All values in the table are calculated results: the surface energy and work function of 18 films with (100) faces, obtained with PBE in CP2K 2026.2.

| crystal | crystal structure | film | surface energy (J/m²) | work function (eV) |
|---|---|---|---|---|
| TaNbN2(100) | Amm2 | 4.4 Å | 3.027 | 4.1 |
| TaV(100) | Cmmm | 6.4 Å | 2.621 | 3.7 |
| W2MoSi6(100) | C2/m | 5.9 Å | 2.430 | 5.0 |
| TiMo(100) | Cmmm | 7.9 Å | 2.402 | 3.6 |
| MoSiGe(100) | I4mm | 9.8 Å | 2.217 | 4.7 |
| CoNiSi2(100) | Pmn2_1 | 7.9 Å | 2.039 | 4.5 |
| ScNi2Si2(100) | I4/mmm | 5.7 Å | 1.931 | 4.5 |
| ScVSi2(100) | Pmn2_1 | 5.4 Å | 1.648 | 3.9 |
| V2Ga5(100) | P4/mbm | 13.5 Å | 1.509 | 4.4 |
| Zr5HfN6(100) | C2/m | 13.8 Å | 1.465 | 2.2 |
| LaNiSi(100) | I4_1md | 8.4 Å | 1.278 | 3.2 |
| NiPdSiGe(100) | Pmn2_1 | 10.1 Å | 1.275 | 4.6 |
| AlCuAg(100) | I4mm | 4.7 Å | 1.208 | 4.2 |
| LaRhGe3(100) | I4mm | 4.5 Å | 0.945 | 4.1 |
| GeSn(100) | Fmmm | 11.0 Å | 0.364 | 4.1 |
| BiSbTe3(100) | Immm | 9.1 Å | 0.177 | 4.5 |
| CsRb(100) | P4/mmm | 10.4 Å | 0.075 | 2.1 |
| ZrBrCl(100) | P4/nmm | 9.3 Å | −0.296 | 3.9 |

Comparing the surface energy with the work function does not show a clear pattern for these crystals. The 3 crystals that contain molybdenum have a mean surface energy of 2.350 J/m², compared with 1.284 J/m² for the others. W2MoSi6(100) and TiMo(100) have nearly the same surface energy (2.430 J/m² and 2.402 J/m²), but their work functions are clearly different (5.0 eV and 3.6 eV).